Computed minimum optical phonon frequency, maximum zone-centre phonon frequency without LO shift and mean nearest-neighbour distance of selected crystals that contain carbon

The table lists the minimum optical phonon frequency, maximum zone-centre phonon frequency without LO shift and mean nearest-neighbour distance of 7 crystals that contain carbon, calculated with PET-MAD-S 1.6 in UPET.

```
crystal            min. optical phonon at Γ (cm⁻¹)  max. phonon at Γ, no LO shift (cm⁻¹)  mean nearest-neighbour distance (Å)
Si3Ge2PbC2 (Pmm2)                             46.4                                945.05                                2.085
Hf2Si3Ge4C (R3m)                             −34.4                                740.57                                2.292
Ti2GeSnC2 (P3m1)                              64.0                                702.23                                2.120
RuWC2 (P3m1)                                  73.3                                693.14                                1.986
ZrHfC2 (R-3m)                                137.7                                667.12                                2.339
Si14GeC (P-42m)                              118.4                                617.10                                2.227
Nb6CN2 (P312)                                108.7                                578.07                                2.172
```

A higher maximum zone-centre phonon frequency without LO shift mostly goes with a lower minimum optical phonon frequency. An exception is seen for ZrHfC2 and Nb6CN2: ZrHfC2 has the higher maximum zone-centre phonon frequency without LO shift of the two (667.12 cm⁻¹ against 578.07 cm⁻¹), yet its minimum optical phonon frequency is higher (137.7 cm⁻¹ against 108.7 cm⁻¹). Values of the minimum optical phonon frequency range from −34.4 cm⁻¹ for Hf2Si3Ge4C to 137.7 cm⁻¹ for ZrHfC2. If the table is divided, the 4 crystals that contain germanium give a mean minimum optical phonon frequency of 48.6 cm⁻¹, and the others give 106.6 cm⁻¹.

In the table of phonon frequencies, negative values are used to denote imaginary frequencies. Where these appear, the structure is not stable in this form.